Crystals of three elements: Fermi velocity and density of states near the Fermi level

For 12 crystals of three elements, the Fermi velocity and density of states near the Fermi level were calculated with PW91, using GPAW 26.7.0, and the results are collected in the following table. Prior to these calculations, all structures were relaxed with PBE. The mean atomic mass given in the table is not a result of the calculations but follows directly from the formula.

| crystal | mean atomic mass (u) | mean Fermi velocity (×10⁵ m/s) | DOS within 0.2 eV of the Fermi level (states/eV per atom) |
|---|---|---|---|
| TaRu2W (Pmmm) | 141.73 | 4.12 | 1.098 |
| MgRuAs2 (R3m) | 68.80 | 3.28 | 0.920 |
| MgRuP2 (R3m) | 46.83 | 3.35 | 0.872 |
| MgRuSb2 (R3m) | 92.22 | 3.97 | 0.753 |
| AlWN2 (P3m1) | 59.71 | 2.36 | 0.686 |
| TiMoN (R3m) | 52.61 | 3.62 | 0.570 |
| NbW2Mo (Pmmm) | 139.13 | 7.46 | 0.442 |
| LiAgSn2 (P-3m1) | 88.06 | 9.29 | 0.387 |
| ZrNbN2 (R-3m) | 53.04 | 8.07 | 0.376 |
| Li2MgCd (Heusler) | 37.65 | 9.66 | 0.366 |
| ZrWN (P3m1) | 96.36 | 6.04 | 0.328 |
| ScAlAs2 (R-3m) | 55.45 | 4.67 | 0.188 |

The Fermi velocity ranges from 2.36 ×10⁵ m/s for AlWN2 to 9.66 ×10⁵ m/s for Li2MgCd. Crystals with a higher Fermi velocity tend, on the whole, to have a lower density of states near the Fermi level. One departure concerns TaRu2W and AlWN2. With a Fermi velocity of 4.12 ×10⁵ m/s, TaRu2W exceeds AlWN2 (2.36 ×10⁵ m/s), while its density of states near the Fermi level, at 1.098 states/eV per atom, is higher than that of AlWN2, at 0.686 states/eV per atom. No regular progression of the Fermi velocity is seen when a single element is replaced by heavier members of its group: MgRuP2 3.35 ×10⁵ m/s, MgRuAs2 3.28 ×10⁵ m/s, MgRuSb2 3.97 ×10⁵ m/s.